## Overview of crystals that contain nitrogen with calculated volume per atom and maximum zone-centre phonon frequency without LO shift

Below are 6 crystals that contain nitrogen, each with its volume per atom and maximum zone-centre phonon frequency without LO shift as calculated with revPBE+D3(BJ) in SIESTA 5.4.2.

```
crystal        volume per atom (Å³)  max. phonon at Γ, no LO shift (cm⁻¹)
ZnSiN2 (R3m)                  10.42                                  1030
Si3N4 (I-43d)                  9.52                                   948
Ge3N4 (I-43d)                 11.46                                   825
MgGeN2 (R3m)                  12.15                                   804
MgSnN2 (R3m)                  14.33                                   654
GaInN2 (R3m)                  13.78                                   640
```

The largest volume per atom belongs to MgSnN2 (14.33 Å³), the smallest to Si3N4 (9.52 Å³). Ranking the crystals by maximum zone-centre phonon frequency without LO shift and by volume per atom gives broadly opposite orders, with a higher maximum zone-centre phonon frequency without LO shift usually meaning a smaller volume per atom. Counter to this tendency, the volume per atom of ZnSiN2 (10.42 Å³) is larger than that of Si3N4 (9.52 Å³), even though the maximum zone-centre phonon frequency without LO shift of ZnSiN2 is higher (1030 cm⁻¹ vs 948 cm⁻¹).